**Mean nearest-neighbour distance and band gap of single layers**

For 8 single layers I calculated the mean nearest-neighbour distance and band gap with PBE+SOC in SIESTA 5.4.2. The results are in the table that follows.

| crystal | mean nearest-neighbour distance (Å) | band gap (eV) |
|---|---|---|
| MgSnO2 | 2.086 | 2.75 |
| GeSn3O4 | 2.193 | 2.57 |
| CdSnO2 | 2.241 | 1.90 |
| HfMoS4 | 2.468 | 0.00 |
| TiSnSe4 | 2.639 | 0.00 |
| ZrSnSe4 | 2.738 | 0.00 |
| TiTe2 | 2.806 | 0.00 |
| GeSn3Se4 | 2.807 | 0.97 |

The data show an inverse link between band gap and mean nearest-neighbour distance, although some crystals may not follow it. I find that GeSn3Se4 and HfMoS4 break the tendency. GeSn3Se4 has the larger band gap (0.97 eV to 0.00 eV), while its mean nearest-neighbour distance, 2.807 Å, is larger than that of HfMoS4, 2.468 Å. Averaged over the 3 crystals that contain oxygen, the band gap is 2.41 eV, against 0.19 eV for the rest.